Calculated density and volume per atom for crystals that contain rhenium

Here are 8 crystals that contain rhenium. The columns show density and volume per atom. These are calculated values. The method is PBE, and the program is the unnamed code. The atomic mass values are not results of the calculations. They follow from the composition in the formula.

```
crystal	structure	density (g/cm³)	mean atomic mass (u)	volume per atom (Å³)
Ba2SrRe	P-6m2	5.4	137.1	41.9
Nb3ReTe	P4mm	9.0	118.5	21.8
Os2ReAs3	P4mm	9.7	131.9	22.7
ScRe	Pmma	10.9	115.6	17.7
MgRe	Fd-3m	11.2	105.3	15.6
SrRe3	P-62m	14.3	161.6	18.7
Co2Re	cubic Laves	14.4	101.4	11.7
ZrRe3	P6_3/mmc	16.3	162.5	16.6
```

The volume per atom and the density tend to move in opposite directions. A larger volume per atom usually comes with a lower density. An exception is Os2ReAs3 compared with Nb3ReTe. Its volume per atom is larger: 22.7 Å³ versus 21.8 Å³. Its density is higher: 9.7 g/cm³ versus 9.0 g/cm³. Os2ReAs3 has the larger volume per atom. Yet it is the denser of the two. The reason is atomic mass. Its atoms weigh 131.9 u on average, against 118.5 u for Nb3ReTe. Density is mean atomic mass over volume per atom. The heavier atoms more than make up for the extra volume. Among these crystals, ZrRe3 has the highest density. Ba2SrRe has the lowest one.